Maximum shift of a host atom, outward shift of the neighbours and defect formation energy across point defects in crystals that contain magnesium

Table of maximum shift of a host atom, outward shift of the neighbours and defect formation energy for 7 point defects in crystals that contain magnesium. The calculations were done in SevenNet 0.13.0 with SevenNet-l3i5.

```
crystal,crystal structure,defect,max. shift of a host atom (Å),mean outward shift of neighbours (Å),defect formation energy (eV)
CaMg2Bi2,P-3m1,"Bi-on-Mg antisite, cell of 30 atoms",0.32,0.29,1.52
Mg3CdF8,Cmmm,"Mg vacancy (site 1 of 2), cell of 23 atoms",0.28,0.20,12.01
CaMgSi,Pnma,"Mg-on-Si antisite, cell of 24 atoms",0.14,0.12,1.81
Mg3ZnO4,Pm-3m,"Zn-on-Mg antisite, cell of 32 atoms",0.03,0.03,2.81
MgZn3O4,P3m1,"Zn-on-Mg antisite, cell of 32 atoms",0.03,0.02,2.39
MgZnO2,P3m1,"Mg-on-Zn antisite, cell of 36 atoms",0.03,-0.02,-2.35
MgCdTe2,R3m,"Te vacancy (next to 3 Cd and 1 Mg), cell of 27 atoms",0.96,-0.24,2.51
```

Of all crystals in the table, the Mg vacancy in Mg3CdF8 has the highest defect formation energy (12.01 eV) and the Mg-on-Zn antisite in MgZnO2 the lowest defect formation energy (-2.35 eV). In this table, defect formation energy and maximum shift of a host atom don't show any clear relation. For the record: neutral defects only, and the energies assume atoms are exchanged with the pure elements.